**The density, volume per atom and density of states near the Fermi level of crystals of space group I4/m**

For 10 crystals of space group I4/m, the following table gives the density, volume per atom and density of states near the Fermi level as calculated with PBE in GPAW.

```json
[
  {"crystal": "Li4NbO4", "density (g/cm³)": 3.08, "volume per atom (Å³)": 11.08, "DOS within 0.2 eV of the Fermi level (states/eV per atom)": 0.032},
  {"crystal": "Li4RhH4", "density (g/cm³)": 2.76, "volume per atom (Å³)": 9.00, "DOS within 0.2 eV of the Fermi level (states/eV per atom)": 0.139},
  {"crystal": "Nb4N5", "density (g/cm³)": 7.24, "volume per atom (Å³)": 11.26, "DOS within 0.2 eV of the Fermi level (states/eV per atom)": 0.214},
  {"crystal": "Ge4O5", "density (g/cm³)": 4.62, "volume per atom (Å³)": 14.80, "DOS within 0.2 eV of the Fermi level (states/eV per atom)": 0.229},
  {"crystal": "Sn4O5", "density (g/cm³)": 6.14, "volume per atom (Å³)": 16.68, "DOS within 0.2 eV of the Fermi level (states/eV per atom)": 0.424},
  {"crystal": "Sr2CoIrO6", "density (g/cm³)": 7.01, "volume per atom (Å³)": 12.37, "DOS within 0.2 eV of the Fermi level (states/eV per atom)": 0.456},
  {"crystal": "Mo5As4", "density (g/cm³)": 8.41, "volume per atom (Å³)": 17.11, "DOS within 0.2 eV of the Fermi level (states/eV per atom)": 0.477},
  {"crystal": "Re5As4", "density (g/cm³)": 13.37, "volume per atom (Å³)": 16.98, "DOS within 0.2 eV of the Fermi level (states/eV per atom)": 0.674},
  {"crystal": "Ti5Te4", "density (g/cm³)": 6.42, "volume per atom (Å³)": 21.55, "DOS within 0.2 eV of the Fermi level (states/eV per atom)": 0.776},
  {"crystal": "Ni4Mo", "density (g/cm³)": 9.40, "volume per atom (Å³)": 11.68, "DOS within 0.2 eV of the Fermi level (states/eV per atom)": 1.079}
]
```

No crystal here goes above the volume per atom of Ti5Te4, which is 21.55 Å³, or below that of Li4RhH4, which is 9.00 Å³. The volume per atom and the density of states near the Fermi level mostly go up together in this table: a larger volume per atom usually comes with a higher density of states near the Fermi level. Not every crystal fits, though. Sn4O5 has a larger volume per atom than Ni4Mo (16.68 Å³ against 11.68 Å³), yet a lower density of states near the Fermi level (0.424 states/eV per atom against 1.079 states/eV per atom).